In this experiment 7 crystals that contain zirconium were calculated with PET-OMat-S in UPET, and their volume per atom, elastic constant C12, longitudinal speed of sound and Poisson's ratio are set out below.

| crystal | volume per atom (Å³) | C12 (GPa) | longitudinal speed of sound (km/s) | Poisson's ratio |
|---|---|---|---|---|
| ZrGeSnC (P3m1) | 20.18 | 57 | 4.63 | 0.328 |
| ZrInCuBi (P4/nmm) | 21.29 | 67 | 3.64 | 0.354 |
| Zr3Nb3SnSb (R3) | 20.57 | 90 | 4.30 | 0.389 |
| ZrTiIrMo (F-43m) | 16.65 | 126 | 5.22 | 0.327 |
| ZrHf3CN3 (R3m) | 12.02 | 136 | 6.07 | 0.244 |
| ZrMo2 (cubic Laves) | 18.39 | 150 | 5.49 | 0.362 |
| Zr5SiN8 (F-43m) | 12.87 | 150 | 7.76 | 0.303 |

Zr3Nb3SnSb shows the highest Poisson's ratio in the table (0.389), ZrHf3CN3 the lowest (0.244). Sorting the table by volume per atom shows the Poisson's ratio increasing for the most part. A departure from this is found for ZrGeSnC and ZrMo2. Although the volume per atom of ZrGeSnC is larger (20.18 Å³ versus 18.39 Å³), its Poisson's ratio is lower (0.328 versus 0.362).